Effective electron mass and minimum direct gap for a set of crystals of three elements

The table lists effective electron mass and minimum direct gap for 11 crystals of three elements, calculated with optB86b-vdW in VASP. The crystal structures were relaxed with PBEsol beforehand. The mean atomic mass follows directly from the composition and is not a calculation result.

```
crystal         structure  mean atomic mass (u)  electron mass (mₑ)  minimum direct gap (eV)
CsGeI3                R3m                 117.2               0.244                     0.80
InBiO3               C2/m                  74.4               0.303                     1.98
YGaN2                R-3m                  46.7               0.417                     1.97
BaTiO3   cubic perovskite                  46.6               0.571                     1.86
BeWO4               F-43m                  42.8               2.770                     4.95
ScInO3                R32                  41.6               0.359                     3.21
K4PCl               P-6m2                  37.1               0.185                     0.54
VGaC2                 R3m                  36.2               0.563                     1.37
SnSiO4               P2_1                  35.1               0.570                     3.14
MgZn2O3              P3m1                  33.8               0.231                     1.34
Si3SnO8               R3m                  27.6               0.733                     3.17
```

Crystals with a larger minimum direct gap tend to have a larger effective electron mass as well. Compared with BaTiO3, ScInO3 has a larger minimum direct gap (3.21 eV against 1.86 eV) but a smaller effective electron mass (0.359 mₑ against 0.571 mₑ), contrary to the tendency. Of all entries, BeWO4 shows the largest minimum direct gap (4.95 eV) and K4PCl the smallest (0.54 eV). Averaged over the 7 entries that contain oxygen, the minimum direct gap is 2.81 eV, compared with 1.17 eV for the rest.